The following table holds the elastic constant C11 and elastic constant C33 of 12 crystals that contain indium. All values come from calculations with PET-MAD-S 1.6 in UPET 0.3.1.

| crystal | C11 (GPa) | C33 (GPa) |
|---|---|---|
| Al2GaIn2Sb5 (R3m) | 82.81 | 91.5 |
| In5As2P2N (R3m) | 107.98 | 136.7 |
| AlIn5P6 (P3m1) | 113.50 | 138.8 |
| LiInS2 (P3m1) | 70.93 | 53.1 |
| InAu2Pd (P4/mmm) | 140.35 | 134.9 |
| In2TeSe (R-3m) | 68.98 | 66.6 |
| Al2InSb3 (P3m1) | 84.12 | 92.5 |
| AlIn4N5 (R3m) | 243.08 | 298.4 |
| NaInF4 (R-3m) | 125.06 | 89.1 |
| Y3ScIn4B4N12 (P3m1) | 204.79 | 93.8 |
| AlIn2Sb3 (P-3m1) | 86.97 | 72.7 |
| Y2InN3 (I4/mmm) | 304.55 | 295.4 |

In most cases a higher elastic constant C33 comes with a higher elastic constant C11. A case that does not fit is the comparison of AlIn5P6 (elastic constant C33 138.8 GPa, elastic constant C11 113.50 GPa) with Y3ScIn4B4N12 (elastic constant C33 93.8 GPa, elastic constant C11 204.79 GPa), where the higher elastic constant C33 is accompanied by a lower elastic constant C11. A further exception appears for Al2GaIn2Sb5 and AlIn2Sb3. Although Al2GaIn2Sb5 has the higher elastic constant C33, with 91.5 GPa against 72.7 GPa for AlIn2Sb3, the calculation gives Al2GaIn2Sb5 an elastic constant C11 of 82.81 GPa, which is lower than the 86.97 GPa of AlIn2Sb3. AlIn4N5 has the highest elastic constant C33 in the table (298.4 GPa), and LiInS2 has the lowest elastic constant C33 (53.1 GPa).